## Calculated maximum atomic spin moment and gap between filled and empty levels of point defects in crystals that contain nitrogen

We consider 9 point defects in crystals that contain nitrogen. Their maximum atomic spin moment and gap between filled and empty levels, given in the table, are results of HSE06 calculations carried out in VASP. The crystal structures used here had previously been relaxed with PBE.

| crystal | crystal structure | defect | max. spin moment of an atom (μB) | gap between filled and empty levels (eV) |
|---|---|---|---|---|
| Si3Ge3N8 | Pm | Si vacancy (site 1 of 3), cell of 27 atoms | 0.627 | 1.11 |
| GaIn3N4 | P3m1 | In vacancy (site 1 of 3), cell of 31 atoms | 0.608 | 0.94 |
| Si5GeN8 | Pm | N interstitial, cell of 29 atoms | 0.591 | 2.89 |
| Y2Sc3InN6 | Cm | Y vacancy (site 1 of 2), cell of 23 atoms | 0.331 | 0.00 |
| Zn2GeSnN4 | Pc | 12.5% C | 0.321 | 0.60 |
| GaN | rock salt | Ga vacancy, cell of 31 atoms | 0.216 | 0.00 |
| Si3N4 | Fd-3m | Al-doped, cell of 28 atoms | 0.160 | 0.00 |
| Ge5SnN8 | R-3m | 20% Ga | 0.157 | 0.00 |
| Al6C3N2 | R-3m | C vacancy (4-fold site), cell of 32 atoms | 0.065 | 0.04 |

In most cases, the crystals whose maximum atomic spin moment is larger are also those whose gap between filled and empty levels is larger. Consider, as a counterexample, the Y vacancy in Y2Sc3InN6 and the C vacancy in Al6C3N2. The maximum atomic spin moment is 0.331 μB for the Y vacancy in Y2Sc3InN6 and 0.065 μB for the C vacancy in Al6C3N2, whereas the gap between filled and empty levels is 0.00 eV and 0.04 eV, so the gap between filled and empty levels of the Y vacancy in Y2Sc3InN6 is smaller despite its larger maximum atomic spin moment. For the 3 crystals that contain silicon, the mean gap between filled and empty levels amounts to 1.33 eV, compared with 0.26 eV for the remainder of the table.